Computed elastic constant C44, elastic constant C12 and density for a set of crystals of space group I-4 that contain phosphorus

The table below lists the elastic constant C44, elastic constant C12 and density of 12 crystals of space group I-4 that contain phosphorus, calculated with PET-OMat-S in UPET.

| crystal | C44 (GPa) | C12 (GPa) | density (g/cm³) |
|---|---|---|---|
| Al5BiP4 | 53.02 | 41 | 3.41 |
| LiAlSn2P4 | 38.57 | 41 | 3.51 |
| VPO4 | 5.32 | -6 | 2.25 |
| LiZnPO4 | 40.50 | 37 | 3.23 |
| Pd3P | 27.17 | 194 | 9.97 |
| InGe2BiP4 | 9.33 | 61 | 4.99 |
| Al5AsP4 | 58.20 | 49 | 2.59 |
| SrCdSn2P4 | 17.64 | 41 | 4.04 |
| MgCdSn2P4 | 39.95 | 42 | 4.00 |
| Al4SbAsP2 | 50.71 | 50 | 3.23 |
| AgGe2BiP4 | 15.17 | 55 | 5.08 |
| Zn2SiSnP4 | 61.75 | 50 | 3.93 |

The highest density in the table belongs to Pd3P, at 9.97 g/cm³, and the lowest to VPO4, at 2.25 g/cm³. On the whole, the density tends to rise with the elastic constant C12. The tendency does not hold for Al4SbAsP2 and SrCdSn2P4. The elastic constant C12 is 50 GPa for Al4SbAsP2 and 41 GPa for SrCdSn2P4, while the density is 3.23 g/cm³ and 4.04 g/cm³ respectively, so the density of Al4SbAsP2 is lower. Another such case is Al5AsP4. Its elastic constant C12 is higher than that of Al5BiP4 (49 GPa and 41 GPa respectively), yet its density is lower (2.59 g/cm³ as opposed to 3.41 g/cm³).